This covers 6 crystals of space group Pm-3m that contain boron. For each one the table gives maximum zone-centre phonon frequency without LO shift, lattice parameter a, elastic constant C11 and elastic constant C12, calculated with PET-OMAD-S in UPET.

| crystal | max. phonon at Γ, no LO shift (cm⁻¹) | a (Å) | C11 (GPa) | C12 (GPa) |
|---|---|---|---|---|
| Ti3PbB | 665.4 | 4.31 | 257 | 56.96 |
| LaRh3B | 451.3 | 4.24 | 272 | 107.62 |
| LaB6 | 1234.2 | 4.17 | 279 | 158.80 |
| YRh3B | 528.9 | 4.15 | 338 | 112.15 |
| YB6 | 1352.1 | 4.08 | 359 | 75.96 |
| ScRh3B | 587.8 | 4.07 | 381 | 110.81 |

The largest lattice parameter a in the table belongs to Ti3PbB (4.31 Å). The smallest belongs to ScRh3B (4.07 Å). If you rank the crystals by elastic constant C11 and then by lattice parameter a, one list is the other turned around. In ScRh3B 4.07 Å, YRh3B 4.15 Å, LaRh3B 4.24 Å, one element is replaced by the next one down its group. Each step raises the lattice parameter a.